Calculated change in volume per atom and density of states near the Fermi level of point defects in crystals that contain platinum

We begin with a table of 18 point defects in crystals that contain platinum, giving the change in volume per atom and density of states near the Fermi level of each as calculated with r2SCAN in the unnamed program.

| crystal | crystal structure | defect | change in volume (%) | DOS within 0.4 eV of the Fermi level (states/eV per atom) |
|---|---|---|---|---|
| PtTeSe | P3m1 | In-doped, cell of 27 atoms | 3.618 | 0.2 |
| AlCuPt2 | P4/mmm | Sn-doped, cell of 32 atoms | 1.703 | 0.2 |
| Ga3Pt2 | P-3m1 | 5.56% Cd | 1.127 | 0.2 |
| Al4CuPt3 | R3 | 12.5% Sn | 3.861 | 0.2 |
| Pt8Si5Ge3 | Cm | 6.67% As | 0.761 | 0.3 |
| Pt3Sn4 | R-3m | 25% Pb | 3.151 | 0.3 |
| PtSi | Pnma | 25% Zr | 7.647 | 0.4 |
| LaPt3Si | P4mm | Ga-doped, cell of 30 atoms | 0.612 | 0.5 |
| Pt2Bi3 | P6_3/mmc | 16.7% Pb | -0.384 | 0.5 |
| Mn3Co3Pt2 | P4mm | 12.5% Au | 0.565 | 0.6 |
| FePt3 | P4/mmm | Pd-doped, cell of 32 atoms | -0.087 | 0.7 |
| TiPt8 | I4/mmm | 12.5% Au | 1.675 | 0.8 |
| La8Pt5Ir | I-4 | 6.25% Hf | -0.872 | 0.8 |
| AgPt3 | Cu3Au type | Ti-doped, cell of 32 atoms | -0.418 | 0.8 |
| TiPt3 | Cu3Au type | Sn-doped, cell of 32 atoms | 1.222 | 0.9 |
| PtRu2 | Immm | Ni-doped, cell of 27 atoms | -0.646 | 0.9 |
| V3Pt | Pm-3n | W-doped, cell of 32 atoms | 0.660 | 1.2 |
| Pt | fcc | Be-doped, cell of 36 atoms | -0.928 | 1.3 |

As a general tendency, where the change in volume per atom is larger, the density of states near the Fermi level is lower. Compare Sn-doped TiPt3 with Pt2Bi3 with 16.7% Pb: Sn-doped TiPt3 has the larger change in volume per atom, 1.222 % as against -0.384 %, and yet its density of states near the Fermi level (0.9 states/eV per atom) is higher than that of Pt2Bi3 with 16.7% Pb (0.5 states/eV per atom).

Taking the 3 crystals that contain silicon on their own, we find a mean change in volume per atom of 3.007 %. For the remainder the mean is 0.950 %. The change in volume per atom hardly distinguishes Sn-doped AlCuPt2 (1.703 %) from TiPt8 with 12.5% Au (1.675 %), yet their densities of states near the Fermi level differ markedly, at 0.2 states/eV per atom and 0.8 states/eV per atom.